### Crystals that contain vanadium: density of states near the Fermi level, Fermi velocity and degree of spin polarisation near the Fermi level

Listed below are the density of states near the Fermi level, Fermi velocity and degree of spin polarisation near the Fermi level of 6 crystals that contain vanadium. All values were obtained from revPBE calculations in GPAW. The structures used in these calculations had previously been relaxed with PBEsol.

```
crystal     structure  DOS within 0.2 eV of the Fermi level (states/eV per atom)  mean Fermi velocity (×10⁵ m/s)  degree of spin polarisation (%)
VPt3       Cu3Au type                                                      1.069                             2.7                             72.1
ScVAs2           R-3m                                                      0.935                             2.0                             76.9
VPtSi    half-Heusler                                                      0.764                             1.6                             97.8
VGaGeC            R3m                                                      0.676                             2.9                             30.8
ZrVCN            P3m1                                                      0.634                             2.7                              8.9
HfVCN          P4/mmm                                                      0.624                             4.3                             10.3
```

The highest degree of spin polarisation near the Fermi level in the table is found for VPtSi, with 97.8 %. The lowest degree of spin polarisation near the Fermi level is that of ZrVCN, with 8.9 %. With some exceptions, the crystals with a higher degree of spin polarisation near the Fermi level are those with a lower Fermi velocity. VGaGeC and ZrVCN do not follow this trend. VGaGeC has the higher degree of spin polarisation near the Fermi level (30.8 % against 8.9 %), but its Fermi velocity is higher (2.9 ×10⁵ m/s against 2.7 ×10⁵ m/s). The 3 crystals that contain carbon have a mean degree of spin polarisation near the Fermi level of 16.7 %, compared with 82.3 % for the others.